### Table of volume per atom, density and density of states near the Fermi level for crystals that contain tin

The table covers 11 crystals that contain tin. For each one it lists the volume per atom, density and density of states near the Fermi level, as calculated in SIESTA with revPBE.

\begin{tabular}{lrrrr}
\hline
crystal & structure & volume per atom (Å³) & density (g/cm³) & DOS within 0.2 eV of the Fermi level (states/eV per atom) \\
\hline
Si2Sn & P-3m1 & 25.57 & 3.786 & 0.28 \\
GeSnPb2 & P3m1 & 38.38 & 6.552 & 0.23 \\
Zn5Sn & R32 & 18.53 & 6.657 & 0.28 \\
AuPdSn8 & C222 & 26.59 & 7.826 & 0.45 \\
InAuSn3 & Cc & 27.25 & 8.141 & 0.44 \\
NiSn & R-3m & 17.48 & 8.428 & 0.82 \\
Cu2AgSn & P2\_1/m & 16.82 & 8.728 & 0.28 \\
Ni3Ag2PdSn2 & Pm & 16.09 & 9.493 & 0.63 \\
IrSn2 & fluorite & 22.52 & 10.558 & 0.47 \\
Hf4ZnSn & C2/m & 21.36 & 11.637 & 0.46 \\
Ni2AuSn & Heusler & 14.98 & 11.997 & 0.59 \\
\hline
\end{tabular}

Of all the crystals listed, NiSn has the highest density of states near the Fermi level (0.82 states/eV per atom) and GeSnPb2 the lowest (0.23 states/eV per atom). In most cases, going to a crystal with a higher density also brings a higher density of states near the Fermi level.

Hf4ZnSn and NiSn run against this: Hf4ZnSn has the higher density (11.637 g/cm³ against 8.428 g/cm³), yet its density of states near the Fermi level is lower (0.46 states/eV per atom against 0.82 states/eV per atom). The 3 crystals that contain nickel have a mean density of states near the Fermi level of 0.68 states/eV per atom. For the others the mean is 0.36 states/eV per atom.